We look at 13 point defects in crystals that contain molybdenum. The table gives their defect formation energy, maximum shift of a host atom and outward shift of the neighbours. The values were calculated in VASP with PBE+D3(BJ).

```
crystal     crystal structure                                                               defect  defect formation energy (eV)  max. shift of a host atom (Å)  mean outward shift of neighbours (Å)
NbW2MoS8                 P3m1                     Nb-on-W antisite (site 2 of 2), cell of 36 atoms                        -0.703                          0.036                                 0.032
NbMo3S8                  Pmm2                    Nb-on-Mo antisite (site 3 of 3), cell of 24 atoms                        -0.428                          0.033                                 0.030
WMoSe4                  P-6m2                                   Mo-on-W antisite, cell of 24 atoms                        -0.388                          0.006                                -0.003
WMoS4                   P-3m1                                   Mo-on-W antisite, cell of 48 atoms                        -0.201                          0.005                                -0.002
W2Mo2TeSe7               P3m1           W-on-Mo antisite (next to 3 Se and 3 Te), cell of 36 atoms                         0.486                          0.007                                 0.006
MoS2                 P6_3/mmc  S vacancy, +1% biaxial strain in the (0001) plane, cell of 23 atoms                         1.913                          0.038                                -0.024
W3MoSe6S2                P3m1                           Se vacancy (site 6 of 6), cell of 35 atoms                         2.984                          0.091                                -0.080
Ta2WMoS8                 Pmm2                            S vacancy (site 2 of 4), cell of 23 atoms                         3.130                          0.301                                 0.143
W2Mo2Se5S3               P3m1                    S-on-Mo antisite (next to 6 Se), cell of 36 atoms                         4.786                          0.242                                 0.138
TiMoSeS3                 P3m1                                   S-on-Mo antisite, cell of 24 atoms                         5.407                          0.122                                 0.078
MoTeS                   P-3m1                           Mo vacancy (next to 6 S), cell of 35 atoms                         5.917                          0.418                                 0.203
NbMo2SnS8               P-6m2                                         Mo vacancy, cell of 35 atoms                         6.220                          0.469                                 0.187
W3MoS8                  P-6m2                                         Mo vacancy, cell of 47 atoms                         6.938                          0.028                                -0.015
```

Crystals with a larger maximum shift of a host atom mostly have a larger outward shift of the neighbours as well. The trend fails for the Se vacancy in W3MoSe6S2 and the W-on-Mo antisite in W2Mo2TeSe7. Their maximum shift of a host atom values are 0.091 Å and 0.007 Å. Their outward shift of the neighbours values are -0.080 Å and 0.006 Å. The outward shift of the neighbours of the Se vacancy in W3MoSe6S2 is smaller, although its maximum shift of a host atom is larger. The Mo vacancy in NbMo2SnS8 has the largest maximum shift of a host atom in the table, 0.469 Å. The smallest maximum shift of a host atom belongs to the Mo-on-W antisite in WMoS4, with 0.005 Å. All defects here are neutral, and the energies refer to exchange of atoms with the pure elements.